Calculations with PET-OMat-S in UPET 0.3.1 gave formation energy and volume per atom for 6 crystals of space group R3 that contain platinum. The results are listed below. The mean atomic mass is not a calculated result. It follows from the formula.

```
crystal	mean atomic mass (u)	formation energy (eV/atom)	volume per atom (Å³)
Ni3PtSi4	60.44	-0.3640	12.3
CrPt3Si4	93.70	-0.4081	13.9
Ni3PtGe4	82.71	-0.1717	14.1
Al4Pt3Ir	110.67	-0.9877	14.7
In4Ni3Pt	103.80	-0.1586	16.7
Pt4Bi5P3	159.85	-0.2554	22.2
```

- Where the volume per atom is larger, the mean atomic mass is mostly higher too.
- Ni3PtGe4 and CrPt3Si4 break the trend. The volume per atom is larger for Ni3PtGe4 (14.1 Å³) than for CrPt3Si4 (13.9 Å³). The mean atomic mass is lower for Ni3PtGe4 (82.71 u) than for CrPt3Si4 (93.70 u).
- Pt4Bi5P3 has the largest volume per atom in the table, 22.2 Å³. The smallest volume per atom belongs to Ni3PtSi4, with 12.3 Å³.